Calculations with r2SCAN in VASP give the volume per atom, minimum optical phonon frequency and c-axis product of resistivity and mean free path of the 11 crystals of space group P4/mmm shown in the table.

| crystal | volume per atom (Å³) | min. optical phonon at Γ (cm⁻¹) | c-axis product of resistivity and mean free path (×10⁻¹⁶ Ω m²) |
|---|---|---|---|
| IrRu | 13.9 | 151 | 4.1 |
| RhIr | 14.0 | 168 | 3.7 |
| TaAl | 16.6 | 226 | 9.3 |
| La2CuAu | 25.5 | 60 | 14.2 |
| TiAl3 | 16.1 | 121 | 9.1 |
| TiAl | 16.0 | 281 | 10.8 |
| La2CuAg | 25.9 | 63 | 14.8 |
| In2Rh | 21.2 | 84 | 20.7 |
| AgPd2Sn | 16.9 | 69 | 10.9 |
| In2Co | 19.2 | 80 | 19.0 |
| TiNbRu2 | 15.1 | 143 | 13.7 |

Of all entries, In2Rh has the largest c-axis product of resistivity and mean free path (20.7 ×10⁻¹⁶ Ω m²) and RhIr the smallest (3.7 ×10⁻¹⁶ Ω m²). The volume per atom and the c-axis product of resistivity and mean free path tend to rise together: where the volume per atom is larger, the c-axis product of resistivity and mean free path is usually larger too. The trend does not hold for every pair. TaAl has the larger volume per atom (16.6 Å³ against 15.1 Å³), yet its c-axis product of resistivity and mean free path is smaller than that of TiNbRu2 (9.3 ×10⁻¹⁶ Ω m² against 13.7 ×10⁻¹⁶ Ω m²).